**Table of formation energy and elastic constant C12 for crystals of three elements**

The following table holds the formation energy and elastic constant C12 of 8 crystals of three elements. Each value was obtained from a PBEsol calculation in the unnamed code.

```
crystal,formation energy (eV/atom),C12 (GPa)
KSnSb (P6_3mc),-0.33,15
LiMgAs (P4/nmm),-0.68,27
Si2Ge3Sn (P3m1),0.07,40
Y3ZnN (Pm-3m),-0.87,41
ZnGeAs2 (I-42d),-0.13,50
YSc2N3 (P-3m1),-1.95,100
Hf4CN3 (I4/mmm),-1.71,111
Ti2Sb2O7 (Fd-3m),-2.19,122
```

Among these crystals, Si2Ge3Sn reaches the highest formation energy. The crystal with the lowest formation energy is Ti2Sb2O7. As a rule, a higher formation energy goes with a lower elastic constant C12, though the rule need not hold for every pair. Compare Si2Ge3Sn with KSnSb. The formation energy is 0.07 eV/atom for Si2Ge3Sn and −0.33 eV/atom for KSnSb. The elastic constant C12, however, is 40 GPa for Si2Ge3Sn and 15 GPa for KSnSb, so it is higher for Si2Ge3Sn. Of the crystals in the table, 3 contain nitrogen. Their formation energy averages −1.51 eV/atom, against −0.65 eV/atom for the others.